We calculated the minimum direct gaps of 10 crystals of space group Imm2 with PBE, using Quantum ESPRESSO 7.5, and collected the results in the table below. The structures come from an earlier relaxation with PBEsol. Mean atomic masses were taken from the formulas rather than calculated.

| crystal | minimum direct gap (eV) | mean atomic mass (u) |
|---|---|---|
| Cd4HgTe3Se2 | 0.180 | 119.1 |
| In2Te3 | 0.189 | 122.5 |
| AlGaInAs3 | 0.510 | 72.7 |
| Hg3Pb2Te4Se | 0.646 | 160.6 |
| Sc2Al2GaSb5 | 0.764 | 82.2 |
| Sc2Al2GaAs5 | 1.051 | 58.8 |
| Ge3Pb5O8 | 1.084 | 86.4 |
| Ga2InP3 | 1.287 | 57.9 |
| HfTiPb2O6 | 2.825 | 73.7 |
| MgSiO3 | 4.680 | 20.1 |

The largest minimum direct gap belongs to MgSiO3 (4.680 eV), the smallest minimum direct gap to Cd4HgTe3Se2 (0.180 eV). Where the minimum direct gap is larger, the mean atomic mass is usually lower. Ge3Pb5O8 and AlGaInAs3 go against this. Ge3Pb5O8 has the larger minimum direct gap (1.084 eV against 0.510 eV), yet its mean atomic mass is higher (86.4 u against 72.7 u).